# Estimated Vickers hardness, bulk modulus and longitudinal speed of sound calculated for crystals that contain tin

The table contains 8 crystals that contain tin together with their estimated Vickers hardness, bulk modulus and longitudinal speed of sound, which were calculated with GFN1-xTB in tblite. The mean atomic mass in the table was not a result of the calculations but followed directly from the formula of each crystal.

```json
[
  {"crystal": "Si2Ge5Sn3 (R3m)", "mean atomic mass (u)": 77.5, "estimated Vickers hardness (GPa)": 3.75, "bulk modulus (GPa)": 62.78, "longitudinal speed of sound (km/s)": 4.4},
  {"crystal": "Si5Sn3 (P-43m)", "mean atomic mass (u)": 62.1, "estimated Vickers hardness (GPa)": 3.88, "bulk modulus (GPa)": 72.66, "longitudinal speed of sound (km/s)": 5.2},
  {"crystal": "Si5Ge6Sn (P3m1)", "mean atomic mass (u)": 57.9, "estimated Vickers hardness (GPa)": 5.07, "bulk modulus (GPa)": 72.15, "longitudinal speed of sound (km/s)": 5.4},
  {"crystal": "Si7GeSn2 (Imm2)", "mean atomic mass (u)": 50.7, "estimated Vickers hardness (GPa)": 5.13, "bulk modulus (GPa)": 77.81, "longitudinal speed of sound (km/s)": 5.9},
  {"crystal": "Si4GeSn3 (P2)", "mean atomic mass (u)": 67.6, "estimated Vickers hardness (GPa)": 3.37, "bulk modulus (GPa)": 69.20, "longitudinal speed of sound (km/s)": 4.7},
  {"crystal": "Si2Ge3Sn3 (Fmm2)", "mean atomic mass (u)": 78.8, "estimated Vickers hardness (GPa)": 3.81, "bulk modulus (GPa)": 69.20, "longitudinal speed of sound (km/s)": 4.6},
  {"crystal": "SiGe7Sn2C10 (C2)", "mean atomic mass (u)": 44.7, "estimated Vickers hardness (GPa)": 15.38, "bulk modulus (GPa)": 166.17, "longitudinal speed of sound (km/s)": 7.1},
  {"crystal": "SiGeSn2 (Imm2)", "mean atomic mass (u)": 84.5, "estimated Vickers hardness (GPa)": 3.29, "bulk modulus (GPa)": 65.14, "longitudinal speed of sound (km/s)": 4.3}
]
```

Crystals with a higher estimated Vickers hardness tended to have a higher longitudinal speed of sound as well. This did not hold for Si2Ge5Sn3 and Si4GeSn3. The estimated Vickers hardness of Si2Ge5Sn3 was higher, 3.75 GPa against 3.37 GPa, yet its longitudinal speed of sound was lower, 4.4 km/s against 4.7 km/s. SiGe7Sn2C10 came out with the highest estimated Vickers hardness, 15.38 GPa, and SiGeSn2 with the lowest estimated Vickers hardness, 3.29 GPa.